Calculated defect formation energy and maximum shift of a host atom for point defects in crystals that contain indium

This entry recorded the defect formation energy and maximum shift of a host atom of 9 point defects in crystals that contain indium. All values were calculated at the MACE-MPA-0 level with MACE 0.3.16.

```json
[
  {"crystal": "Y3InN4", "crystal structure": "Pmmm", "defect": "Y-on-In antisite, cell of 32 atoms", "defect formation energy (eV)": -4.1, "max. shift of a host atom (Å)": 0.039},
  {"crystal": "In2O3", "crystal structure": "R-3c", "defect": "O vacancy, cell of 39 atoms", "defect formation energy (eV)": 4.2, "max. shift of a host atom (Å)": 0.136},
  {"crystal": "GaInSbP", "crystal structure": "R3m", "defect": "Ga-on-In antisite, −0.75% biaxial strain in the (0001) plane, cell of 28 atoms", "defect formation energy (eV)": -0.2, "max. shift of a host atom (Å)": 0.150},
  {"crystal": "ScInN2", "crystal structure": "R-3m", "defect": "In vacancy, +2% biaxial strain in the (0001) plane, cell of 27 atoms", "defect formation energy (eV)": 1.0, "max. shift of a host atom (Å)": 0.161},
  {"crystal": "InAlN2", "crystal structure": "P3m1", "defect": "In-on-Al antisite, cell of 36 atoms", "defect formation energy (eV)": 2.6, "max. shift of a host atom (Å)": 0.240},
  {"crystal": "Al5InAs5P", "crystal structure": "Cm", "defect": "As vacancy (site 1 of 5), cell of 35 atoms", "defect formation energy (eV)": 2.8, "max. shift of a host atom (Å)": 0.857},
  {"crystal": "AlGaIn2O6", "crystal structure": "P-6m2", "defect": "Cu interstitial, cell of 31 atoms", "defect formation energy (eV)": 3.3, "max. shift of a host atom (Å)": 1.194},
  {"crystal": "ScInSi2O7", "crystal structure": "C2", "defect": "Si vacancy, cell of 32 atoms", "defect formation energy (eV)": 14.1, "max. shift of a host atom (Å)": 1.241},
  {"crystal": "ScInO3", "crystal structure": "P6_3/mmc", "defect": "In vacancy, cell of 29 atoms", "defect formation energy (eV)": 6.9, "max. shift of a host atom (Å)": 1.307}
]
```

Of the crystals listed, the In vacancy in ScInO3 had the largest maximum shift of a host atom, 1.307 Å, and the Y-on-In antisite in Y3InN4 had the smallest maximum shift of a host atom, 0.039 Å. Crystals with a larger maximum shift of a host atom tended to have a higher defect formation energy as well. The tendency did not hold for the In-on-Al antisite in InAlN2 and the O vacancy in In2O3. With a larger maximum shift of a host atom (0.240 Å against 0.136 Å), the In-on-Al antisite in InAlN2 nevertheless had the lower defect formation energy of the two (2.6 eV against 4.2 eV). For the 4 crystals that contain oxygen, the mean maximum shift of a host atom came to 0.970 Å. The remaining crystals averaged 0.289 Å.